### Computed values for crystals of space group P-3m1: maximum atomic spin moment and band gap on the k-point mesh

Using r2SCAN as implemented in VASP, the maximum atomic spin moment and band gap on the k-point mesh were computed for 8 crystals of space group P-3m1. The table summarizes these values. Before these calculations, the structures had been relaxed with PBE+U. Gaps under 0.1 eV are given as zero. The mean atomic mass needs no calculation, since it is determined by the formula of each crystal.

| crystal | max. spin moment of an atom (μB) | mean atomic mass (u) | gap on the k-point mesh (eV) |
|---|---|---|---|
| Ba3TiV2O9 | 2.01 | 47.0 | 0.00 |
| Sr5V5O14 | 2.17 | 38.2 | 0.25 |
| FeHg2F6 | 4.25 | 63.4 | 0.00 |
| Li2FeO2F | 4.12 | 20.1 | 0.85 |
| Ba5Nb2V2O15 | 0.00 | 50.6 | 2.69 |
| V2Tl3BiO8 | 0.00 | 75.1 | 2.63 |
| BaCr2Si2O8 | 2.77 | 32.7 | 1.39 |
| Sr3MgV2O9 | 0.00 | 35.5 | 1.41 |

A larger band gap on the k-point mesh usually goes together with a smaller maximum atomic spin moment in this table. The comparison of Li2FeO2F with Ba3TiV2O9 runs against this pattern. Although Li2FeO2F has a larger band gap on the k-point mesh (0.85 eV versus 0.00 eV), its maximum atomic spin moment of 4.12 μB is larger than that of Ba3TiV2O9 (2.01 μB).